Minimum direct gap and volume per atom for a set of crystals of four elements: calculated values

Listed below are 10 crystals of four elements together with their minimum direct gap and volume per atom. Each value is the result of a PBEsol calculation performed in SIESTA.

\begin{tabular}{lrr}
\hline
crystal & minimum direct gap (eV) & volume per atom (Å³) \\
\hline
Al2In4Sb3As3 (C2) & 0.16 & 29.723 \\
Sc2GaInN4 (P4/mmm) & 0.48 & 11.358 \\
In4SeC2S (I-4) & 0.53 & 21.442 \\
YMgNO (P4/mmm) & 0.96 & 12.602 \\
HfSiSn2O8 (Pmmm) & 1.20 & 11.444 \\
Mg4Te2SeS (Cm) & 1.58 & 29.102 \\
Sc2AlIn3N6 (P1) & 1.80 & 14.260 \\
MgV2CdO7 (C2) & 2.76 & 13.083 \\
MgSi2SnO7 (C2) & 3.09 & 11.397 \\
Cs2NaInF6 (Fm-3m) & 5.33 & 17.398 \\
\hline
\end{tabular}

The largest volume per atom in the table belongs to Al2In4Sb3As3 (29.723 Å³), the smallest to Sc2GaInN4 (11.358 Å³). No clear relation between the volume per atom and the minimum direct gap can be seen in this table. Dividing the table into the 4 crystals that contain oxygen and the remainder gives mean volumes per atom of 12.132 Å³ and 20.547 Å³, respectively.